A table of band gaps for crystals of space group P-3m1

I calculated the band gaps of 8 crystals of space group P-3m1 with HSE06. The program used was VASP. The results are collected in the table. A relaxation with rVV10 was done first. The calculations here use the resulting structures. Unlike the other values, the mean atomic mass is not a result of the calculations. It is taken from the formula.

| crystal | mean atomic mass (u) | band gap (eV) |
|---|---|---|
| Sc2Ge2S5 | 43.9 | 1.49 |
| Ga2Ge2O5 | 40.5 | 1.41 |
| Sc2Ge2Se5 | 70.0 | 1.27 |
| Sc2Ge2Te5 | 97.0 | 1.11 |
| Ga2CoS4 | 46.7 | 0.00 |
| V2Ge2Te5 | 98.3 | 0.00 |
| Sr2Bi2Te5 | 136.8 | 0.00 |
| Ba2Bi2Te5 | 147.8 | 0.00 |

The series Sc2Ge2S5 1.49 eV, Sc2Ge2Se5 1.27 eV, Sc2Ge2Te5 1.11 eV follows one group of the periodic table downward. The band gap becomes smaller at every step. The band gap and the mean atomic mass seem to move in opposite directions. There may be exceptions to this. The trend does not hold for Sc2Ge2Te5 and Ga2CoS4. Sc2Ge2Te5 has a band gap of 1.11 eV, while Ga2CoS4 has 0.00 eV. However, Sc2Ge2Te5 has a mean atomic mass of 97.0 u, which is higher than the 46.7 u of Ga2CoS4. The mean band gap differs between two groups. It is 1.06 eV for the 5 crystals that contain germanium. It is 0.00 eV for the others.